### Calculated distance to the site's neighbours, change in volume per atom and maximum gap near the Fermi level of phosphorus-doped crystals

The table below gives distance to the site's neighbours, change in volume per atom and maximum gap near the Fermi level for 6 phosphorus-doped crystals. All values were obtained from r2SCAN calculations carried out in the unnamed code.

```json
[
  {"crystal": "SrBi2O6", "crystal structure": "P-31m", "defect": "P-doped, cell of 27 atoms", "mean distance to neighbours (Å)": 2.1507, "change in volume (%)": 6.4, "max. gap near the Fermi level (eV)": 0.6},
  {"crystal": "CaGe2O5", "crystal structure": "Pbam", "defect": "P-doped, cell of 32 atoms", "mean distance to neighbours (Å)": 2.2222, "change in volume (%)": 5.1, "max. gap near the Fermi level (eV)": 1.1},
  {"crystal": "ZnTe", "crystal structure": "zinc blende", "defect": "P-doped, cell of 32 atoms", "mean distance to neighbours (Å)": 2.7950, "change in volume (%)": 1.3, "max. gap near the Fermi level (eV)": 1.2},
  {"crystal": "Mg2CdSe3", "crystal structure": "Cc", "defect": "P-doped, cell of 36 atoms", "mean distance to neighbours (Å)": 2.5568, "change in volume (%)": -0.3, "max. gap near the Fermi level (eV)": 1.6},
  {"crystal": "MgHgTeSe", "crystal structure": "R3m", "defect": "P-doped, cell of 28 atoms", "mean distance to neighbours (Å)": 2.4840, "change in volume (%)": -1.3, "max. gap near the Fermi level (eV)": 0.8},
  {"crystal": "AgSbO3", "crystal structure": "Fd-3m", "defect": "P-doped, cell of 40 atoms", "mean distance to neighbours (Å)": 1.7313, "change in volume (%)": -4.2, "max. gap near the Fermi level (eV)": 0.7}
]
```

The maximum gap near the Fermi level and the distance to the site's neighbours broadly rise together: a larger maximum gap near the Fermi level usually goes with a larger distance to the site's neighbours. Compared with P-doped MgHgTeSe, P-doped CaGe2O5 has a larger maximum gap near the Fermi level (1.1 eV versus 0.8 eV) but a distance to the site's neighbours that is smaller (2.2222 Å versus 2.4840 Å), contrary to the general tendency. Taking only the 3 crystals that contain oxygen, the mean distance to the site's neighbours comes to 2.0347 Å. Over all other entries it is 2.6119 Å. The largest distance to the site's neighbours in the table belongs to P-doped ZnTe (2.7950 Å), and the smallest to P-doped AgSbO3 (1.7313 Å).